# Work function, mean nearest-neighbour distance and density of states near the Fermi level for films that contain silicon

The table holds calculated work function, mean nearest-neighbour distance and density of states near the Fermi level. It covers 6 films that contain silicon. The method is PBEsol, and the program is the unnamed code.

| crystal | crystal structure | film | work function (eV) | mean nearest-neighbour distance (Å) | DOS within 0.2 eV of the Fermi level (states/eV per atom) |
|---|---|---|---|---|---|
| Ta6SiAs2P3(11-20) | – | 10 Å, Si at the surface | 4.332 | 2.49 | 0.515 |
| Co2NiSi6(11-20) | P-3m1 | 5.7 Å | 4.915 | 2.28 | 0.531 |
| Ti2PdSi2Ge(001) | – | 9 Å, Pd at the surface | 4.322 | 2.54 | 0.656 |
| VSi2(11-20) | P6_222 | 7.5 Å | 4.437 | 2.45 | 0.718 |
| NiPtSi(100) | I-4m2 | 5.8 Å | 4.951 | 2.33 | 0.298 |
| WSi2(110) | I4/mmm | 15.9 Å | 4.375 | 2.55 | 0.410 |

Where the work function is larger, the mean nearest-neighbour distance is usually smaller. NiPtSi(100) and Co2NiSi6(11-20) run against this tendency. The work function of NiPtSi(100) is larger, at 4.951 eV against 4.915 eV. Yet its mean nearest-neighbour distance is larger, at 2.33 Å against 2.28 Å.